Worked example: band gaps of crystals that contain titanium

Below you will find 17 crystals that contain titanium, together with their band gaps. These numbers were calculated using PySCF and RPBE. The crystal structures used here had already been relaxed with PBEsol, which is a different method. Unlike the other columns, the mean atomic mass is simply worked out from the formula of each crystal.

```
crystal	structure	band gap (eV)	mean atomic mass (u)
TiC	P6_3/mmc	0.0	30
TiGeO3	cubic perovskite	2.1	34
Sr2ZrTiO6	P4/mbm	2.0	41
TiSnO3	cubic perovskite	1.1	43
BaTiO3	R3m	2.3	47
BaTiO3	cubic perovskite	1.8	47
ZrTiSn2O6	P4mm	1.6	47
ZrTiSn2O6	R3m	2.1	47
SrTi2PbO6	Fm-3m	1.9	49
Ba2ZrTiO6	Fm-3m	2.4	51
TiFe	CsCl type	0.0	52
BaTi2PbO6	I4mm	1.9	54
PbTiO3	cubic perovskite	1.5	61
ZrTiPb2O6	P4mm	2.5	65
TiSnPb2O6	P4/mmm	2.2	68
Ti2Sn	P6_3/mmc	0.0	71
HfTiPb2O6	P4/mmm	2.3	74
```

The 14 crystals that contain oxygen have a mean band gap of 2.0 eV, while the rest have a mean of 0.0 eV. Sorting the table by band gap does not put the mean atomic mass into any recognisable order.